Listed below are 9 crystals that contain hafnium together with their density of states near the Fermi level and Poisson's ratio, as calculated with LDA in VASP 6.6.1.

| crystal | structure | DOS within 0.2 eV of the Fermi level (states/eV per atom) | Poisson's ratio |
|---|---|---|---|
| HfB2 | P6/mmm | 0.099 | 0.14 |
| Hf3TaC4 | Pm-3m | 0.182 | 0.21 |
| HfTi2CN2 | P-3m1 | 0.324 | 0.22 |
| HfN | rock salt | 0.294 | 0.26 |
| HfCrW2N2 | P4mm | 0.351 | 0.28 |
| HfNbN2 | P4/mmm | 0.420 | 0.29 |
| HfMoSi2 | Pmm2 | 0.430 | 0.31 |
| HfZn3 | Cu3Au type | 0.581 | 0.31 |
| HfTi2Fe | P4/mmm | 1.070 | 0.33 |

Of the crystals in the table, HfTi2Fe has the highest Poisson's ratio, at 0.33, and HfB2 the lowest, at 0.14. The density of states near the Fermi level and the Poisson's ratio broadly go together: where the density of states near the Fermi level is higher, the Poisson's ratio is usually higher as well. Compare HfTi2CN2 with HfN. Although HfTi2CN2 has the higher density of states near the Fermi level (0.324 states/eV per atom versus 0.294 states/eV per atom), its Poisson's ratio of 0.22 is lower than that of HfN, which is 0.26.